Calculated data: band gap, density and lattice parameter a of 6 crystals of space group P3m1. Method: B1WC. Program: VASP.

| crystal | band gap (eV) | density (g/cm³) | a (Å) |
|---|---|---|---|
| HfZnN2 | 3.40 | 9.6 | 3.2197 |
| HgZnTe2 | 0.93 | 7.0 | 4.4239 |
| HgCdTe2 | 0.67 | 6.9 | 4.5814 |
| ZrZnN2 | 3.25 | 6.4 | 3.2563 |
| MgHgTe2 | 1.08 | 5.9 | 4.5735 |
| TiZnN2 | 2.16 | 5.7 | 3.0404 |

HgCdTe2 has the largest lattice parameter a in the table, 4.5814 Å. TiZnN2 has the smallest lattice parameter a, 3.0404 Å. There is a tendency here. Crystals with a larger lattice parameter a usually have a smaller band gap. An example that breaks the trend is HfZnN2, whose lattice parameter a of 3.2197 Å is larger than the 3.0404 Å of TiZnN2, but whose band gap of 3.40 eV is larger than the 2.16 eV of TiZnN2.